All values in the table are calculated results: the elastic constant C11, elastic constant C12, volume per atom and elastic constant C44 of 8 crystals with the spinel structure, obtained with SevenNet-l3i5 in SevenNet.

| crystal | C11 (GPa) | C12 (GPa) | volume per atom (Å³) | C44 (GPa) |
|---|---|---|---|---|
| ZnAl2O4 | 270.14 | 152 | 9.76 | 132 |
| Mn2SiO4 | 205.73 | 153 | 11.05 | 61 |
| Mn2GeO4 | 212.36 | 133 | 11.70 | 62 |
| Cu2SnO4 | 147.79 | 173 | 11.77 | 53 |
| Cr2GeO4 | 228.55 | 185 | 12.07 | 11 |
| Mg2PbO4 | 139.01 | 92 | 12.45 | 70 |
| Mn2CdS4 | 59.42 | 62 | 20.33 | 22 |
| MgAl2Se4 | 80.22 | 57 | 22.72 | 41 |

- Crystals with a higher elastic constant C11 mostly have a smaller volume per atom.
- Cr2GeO4 and Mn2SiO4 depart from this pattern. The elastic constant C11 is higher for Cr2GeO4 (228.55 GPa) than for Mn2SiO4 (205.73 GPa), yet the volume per atom of Cr2GeO4, at 12.07 Å³, is larger than the 11.05 Å³ found for Mn2SiO4.
- The largest volume per atom we found belongs to MgAl2Se4, at 22.72 Å³. The smallest belongs to ZnAl2O4, at 9.76 Å³.